**Elastic constant C11 and Poisson's ratio of crystals of three elements, calculated values**

The following table gives the elastic constant C11 and Poisson's ratio for 11 crystals of three elements. These values come from PBE+D3(BJ) calculations carried out in VASP 6.6.1.

\begin{tabular}{lrr}
\hline
crystal & C11 (GPa) & Poisson's ratio \\
\hline
MoSeS (R3m) & 210.39 & 0.20 \\
MoTeS (R3m) & 180.27 & 0.22 \\
TiSnS4 (P3m1) & 136.36 & 0.26 \\
TiPBr (P3m1) & 112.79 & 0.21 \\
HfTeS (R3m) & 75.63 & 0.34 \\
GaInSe2 (R3m) & 75.40 & 0.25 \\
CdGeBr6 (R3) & 33.96 & 0.28 \\
AgSbI4 (P3m1) & 33.37 & 0.45 \\
CdHgI4 (P-4m2) & 30.22 & 0.32 \\
HfCdBr6 (R3) & 28.26 & 0.27 \\
Sn2I3Br (P3m1) & 27.25 & 0.29 \\
\hline
\end{tabular}

A higher elastic constant C11 is, in most cases, accompanied by a lower Poisson's ratio. HfTeS departs from this trend. Its elastic constant C11 is higher than that of HfCdBr6 (75.63 GPa against 28.26 GPa), yet its Poisson's ratio is higher (0.34 against 0.27).

Crystals that contain iodine, 3 in number, have a mean Poisson's ratio of 0.35, whereas the others have one of 0.25. CdGeBr6 and AgSbI4 are close in elastic constant C11 (33.96 GPa versus 33.37 GPa) but differ clearly in Poisson's ratio (0.28 versus 0.45). Values of the Poisson's ratio lie between 0.20, for MoSeS, and 0.45, for AgSbI4.